## Results for formation energy, mean nearest-neighbour distance, density and maximum atomic spin moment of crystals of four elements

The formation energy, mean nearest-neighbour distance, density and maximum atomic spin moment of 6 crystals of four elements have been calculated with PBEsol, using SIESTA 5.4.2. The results are collected in the following table.

| crystal | formation energy (eV/atom) | mean nearest-neighbour distance (Å) | density (g/cm³) | max. spin moment of an atom (μB) |
|---|---|---|---|---|
| MnFeSb2O6 (R3) | -1.37 | 1.9926 | 6.4 | 3.530 |
| RbKCuBr4 (I-4m2) | -1.21 | 2.6866 | 3.4 | 0.341 |
| MnAl2FeF10 (C2/m) | -3.07 | 1.8332 | 3.5 | 4.648 |
| ZrMn2SnO6 (R3) | -2.08 | 2.0633 | 5.8 | 4.460 |
| Mn2In8CuAu (P422) | 0.04 | 2.7677 | 8.7 | 3.321 |
| Ta2MnFeO8 (Cm) | -2.36 | 1.8946 | 6.6 | 3.855 |

- Of all entries, Mn2In8CuAu has the largest mean nearest-neighbour distance, at 2.7677 Å, while MnAl2FeF10 has the smallest, at 1.8332 Å.
- A tendency is seen for the formation energy to rise with the mean nearest-neighbour distance: a larger mean nearest-neighbour distance mostly goes with a higher formation energy.
- One exception is given by ZrMn2SnO6, whose mean nearest-neighbour distance (2.0633 Å) is larger than that of MnFeSb2O6 (1.9926 Å) while its formation energy (-2.08 eV/atom) is lower than that of MnFeSb2O6 (-1.37 eV/atom).